SevenNet 0.13.0 was used with SevenNet-l3i5 to calculate volume per atom, density and formation energy. The calculations cover 11 crystals that contain selenium. The table below gives the results. Mean atomic masses are taken from the chemical formulas. They are not outputs of the calculations.

| crystal | volume per atom (Å³) | density (g/cm³) | mean atomic mass (u) | formation energy (eV/atom) |
|---|---|---|---|---|
| Zn7SeS6 (R3m) | 20.7 | 4.17 | 52.1 | −0.7984 |
| Mg3ZnSe4 (P4/mmm) | 20.6 | 4.58 | 56.8 | −1.0097 |
| NbCu3Se3S (R3m) | 22.7 | 5.04 | 69.1 | −0.5458 |
| MgZn7Se8 (Pm) | 24.1 | 4.79 | 69.6 | −0.7714 |
| SrSe (rock salt) | 31.3 | 4.42 | 83.3 | −2.0635 |
| Cu3Te2Se (P-6m2) | 24.0 | 6.06 | 87.5 | −0.0539 |
| Cd6TeSe2S3 (P3m1) | 29.0 | 5.04 | 88.0 | −0.5865 |
| Ga2CuAgTe2Se2 (C2) | 27.0 | 5.57 | 90.5 | −0.3622 |
| Ba2LaNbSe6 (C2/m) | 31.1 | 5.24 | 98.0 | −1.5358 |
| CsBiTeSe (Pmm2) | 53.2 | 4.28 | 137.1 | −0.5914 |
| Hg5Te2Se2S (R3m) | 32.5 | 7.39 | 144.8 | −0.1597 |

The formation energy ranges from −2.0635 eV/atom for SrSe to −0.0539 eV/atom for Cu3Te2Se. As a rule, the density is higher in crystals whose formation energy is higher. Compare CsBiTeSe with Ba2LaNbSe6. The formation energy is −0.5914 eV/atom for CsBiTeSe and −1.5358 eV/atom for Ba2LaNbSe6, so it is higher for CsBiTeSe. The density is 4.28 g/cm³ for CsBiTeSe and 5.24 g/cm³ for Ba2LaNbSe6, which is lower for CsBiTeSe. The comparison of Zn7SeS6 with SrSe gives another exception. Zn7SeS6 reaches the higher formation energy of the two, with −0.7984 eV/atom for Zn7SeS6 and −2.0635 eV/atom for SrSe. For density, the value of Zn7SeS6 is lower, with 4.17 g/cm³ for Zn7SeS6 and 4.42 g/cm³ for SrSe. Consider the 5 crystals that contain tellurium. Their formation energy averages −0.3507 eV/atom. The remaining crystals average −1.1208 eV/atom.